## Single layers and their calculated ionisation energy and band gap

The ionisation energy and band gap of the 16 single layers in the following table are calculated values, obtained with PBEsol as implemented in GPAW. Before these calculations, all structures were relaxed with rev-vdW-DF2.

| crystal | ionisation energy (eV) | band gap (eV) |
|---|---|---|
| WMoTe2Se2 | 4.96 | 1.27 |
| WMoTe4 | 4.74 | 1.08 |
| ScFeCl6 | 7.36 | 0.74 |
| GeS | 4.99 | 1.54 |
| GeBiSbTe4 | 5.11 | 0.85 |
| MnGeCl6 | 6.19 | 0.75 |
| MoCl3 | 5.30 | 0.37 |
| SnBiSbTe4 | 5.02 | 0.65 |
| CrBr3 | 6.20 | 1.50 |
| NiI2 | 5.14 | 0.21 |
| PbSe | 4.50 | 1.17 |
| BN | 5.91 | 4.63 |
| InI | 4.92 | 2.18 |
| PbBr2 | 6.77 | 2.76 |
| WTe2 | 4.77 | 1.11 |
| BP | 5.17 | 0.86 |

Among the entries, ScFeCl6 has the highest ionisation energy at 7.36 eV, while PbSe has the lowest, at 4.50 eV. No evident connection between the band gap and the ionisation energy emerges from these data. Among the 3 crystals that contain chlorine, the ionisation energy averages 6.28 eV, whereas the others give a mean of 5.25 eV.